Crystals of four elements: minimum optical phonon frequency, density, mean nearest-neighbour distance and maximum zone-centre phonon frequency without LO shift

For 13 crystals of four elements, the table gives the minimum optical phonon frequency, density, mean nearest-neighbour distance and maximum zone-centre phonon frequency without LO shift calculated with MACE-MPA-0 in MACE.

\begin{tabular}{lrrrr}
\hline
crystal & min. optical phonon at Γ (cm⁻¹) & density (g/cm³) & mean nearest-neighbour distance (Å) & max. phonon at Γ, no LO shift (cm⁻¹) \\
\hline
Zn2CdGeO4 (Pm) & 54 & 5.78 & 2.000 & 550.15 \\
TiMn2SnO6 (R3) & 137 & 5.19 & 2.026 & 679.27 \\
LuGaIn2O6 (P-6m2) & 60 & 7.18 & 2.085 & 637.43 \\
BaMg2Hg3O6 (C2/m) & 34 & 7.25 & 2.093 & 653.34 \\
TaNb2CrN4 (R-3m) & -38 & 9.53 & 2.149 & 501.39 \\
Sr2HfTiO6 (P4/mmm) & -209 & 6.22 & 2.152 & 776.82 \\
TaNb2VC4 (R3m) & 99 & 8.94 & 2.195 & 681.22 \\
GaIn3SbN3 (Pmm2) & 53 & 6.65 & 2.203 & 517.68 \\
Sr2HfPbO6 (P4/m) & -45 & 7.47 & 2.204 & 677.41 \\
TaReMo2P4 (Pmm2) & 63 & 9.98 & 2.431 & 324.75 \\
NiPd2RuGe2 (P-6m2) & 37 & 10.16 & 2.517 & 222.46 \\
Al2CuPtRu2 (P-4m2) & -105 & 8.47 & 2.527 & 331.41 \\
TaCo3Ir3Mo (Pm) & 87 & 15.87 & 2.592 & 220.42 \\
\hline
\end{tabular}

Of all entries, TaCo3Ir3Mo has the largest mean nearest-neighbour distance, at 2.592 Å, and Zn2CdGeO4 the smallest, at 2.000 Å. The table shows a tendency for a larger mean nearest-neighbour distance to go along with a higher density. Compared with TaNb2CrN4, GaIn3SbN3 has the larger mean nearest-neighbour distance (2.203 Å against 2.149 Å), yet its density, at 6.65 g/cm³ against 9.53 g/cm³, is lower. For the phonon frequencies tabulated here, a negative sign marks an imaginary mode, and an imaginary mode shows that the structure is not stable in its present form.